Calculations with PBEsol in PySCF gave the band gap and surface energy of 8 films that contain lead. These values are collected in the table.

| crystal | crystal structure | film | band gap (eV) | surface energy (J/m²) |
|---|---|---|---|---|
| LiPb(110) | CsCl type | 14.9 Å | 0.00 | 0.549 |
| SiGe2Pb(11-20) | R3m | 8.3 Å | 0.00 | 0.655 |
| SiGePbC(11-20) | P3m1 | 5.7 Å | 0.00 | 0.899 |
| SnPbTeS(11-20) | R3m | 8.6 Å | 0.77 | 0.326 |
| Pb2TeSe(11-20) | R-3m | 4.4 Å | 1.17 | 0.294 |
| CdPbS2(100) | Pmn2_1 | 7.7 Å | 1.60 | 0.375 |
| PbBr2(100) | rutile | 7.0 Å | 2.98 | 0.128 |
| PbCl2(110) | fluorite | 4.9 Å | 3.57 | 0.163 |

The band gap tends to fall as the surface energy rises. It is mostly smaller where the surface energy is higher. CdPbS2(100) is an exception. Its surface energy is higher than that of SnPbTeS(11-20), 0.375 J/m² against 0.326 J/m². Yet its band gap is larger, 1.60 eV against 0.77 eV. The surface energy ranges from 0.128 J/m² for PbBr2(100) to 0.899 J/m² for SiGePbC(11-20).